Calculated electron affinity, ionisation energy and mean nearest-neighbour distance of films with (010) faces that contain nitrogen

For 8 films with (010) faces that contain nitrogen, the table lists electron affinity, ionisation energy and mean nearest-neighbour distance. These are calculated values, obtained with PBEsol in the unnamed plane-wave code.

| crystal | crystal structure | film | electron affinity (eV) | ionisation energy (eV) | mean nearest-neighbour distance (Å) |
|---|---|---|---|---|---|
| Si2N2O(010) | – | 8 Å, N at the surface | 3.569 | 6.58 | 1.65 |
| AlAsN2O(010) | Cc | 5.8 Å | 4.383 | 6.17 | 1.72 |
| Si2CN4(010) | P2_1/m | 6.9 Å | 4.329 | 5.23 | 1.53 |
| ScAlIn2N4(010) | Cm | 3.4 Å | 3.046 | 4.80 | 1.90 |
| ScInN2(010) | Cm | 3.5 Å | 3.011 | 4.37 | 2.08 |
| Sc4AlN5(010) | Immm | 6.6 Å | 3.356 | 3.73 | 2.14 |
| Sc3AlN4(010) | C2/m | 4.6 Å | 3.276 | 3.63 | 2.01 |
| Y2ScGaN4(010) | Cm | 6.5 Å | 1.993 | 3.18 | 2.01 |

On the whole, crystals with a higher ionisation energy have a smaller mean nearest-neighbour distance, though not without exceptions. Sc4AlN5(010) goes against this: its ionisation energy is higher than that of Y2ScGaN4(010) (3.73 eV against 3.18 eV), yet its mean nearest-neighbour distance is larger (2.14 Å against 2.01 Å). Sc4AlN5(010) has the largest mean nearest-neighbour distance in the table, at 2.14 Å, and Si2CN4(010) the smallest, at 1.53 Å.